# Crystals that contain cadmium compared by formation energy and maximum zone-centre phonon frequency without LO shift

Calculations with PBEsol, run in VASP, supplied the formation energy and maximum zone-centre phonon frequency without LO shift of the 12 crystals that contain cadmium collected in the table below.

| crystal | structure | formation energy (eV/atom) | max. phonon at Γ, no LO shift (cm⁻¹) |
|---|---|---|---|
| CdSO4 | Pmn2_1 | -1.4627 | 1090.27 |
| ZnAl3GaCdO8 | R3m | -2.4133 | 793.44 |
| Mg4ZnCdO6 | P2/m | -2.2511 | 608.24 |
| CdPtF6 | R-3m | -1.5866 | 585.48 |
| CdCoO2 | P-4m2 | -0.7799 | 450.79 |
| AlCd2AuSe4 | I-42m | -0.4990 | 336.39 |
| LiCdBi | P4/nmm | -0.2341 | 310.04 |
| ZnCd2TeS2 | P3m1 | -0.4822 | 295.60 |
| Cd5TeS4 | R3m | -0.5413 | 292.45 |
| ZrCd2 | cubic Laves | -0.0568 | 252.08 |
| Cd2SbBr | P3m1 | -0.2455 | 175.78 |
| CdCu | P4/mmm | 0.0510 | 175.22 |

At one end of the range stands CdSO4, whose maximum zone-centre phonon frequency without LO shift of 1090.27 cm⁻¹ is the highest here. At the other end is CdCu, with 175.22 cm⁻¹. There is a general trend linking the two properties. Crystals whose maximum zone-centre phonon frequency without LO shift is higher mostly have a formation energy that is lower. CdSO4 and Mg4ZnCdO6 go against the tendency: CdSO4 has the higher maximum zone-centre phonon frequency without LO shift of the two (1090.27 cm⁻¹ against 608.24 cm⁻¹), while its formation energy is higher (-1.4627 eV/atom against -2.2511 eV/atom). Among the 4 entries that contain oxygen, the mean maximum zone-centre phonon frequency without LO shift is 735.69 cm⁻¹, while for the others it is 302.88 cm⁻¹.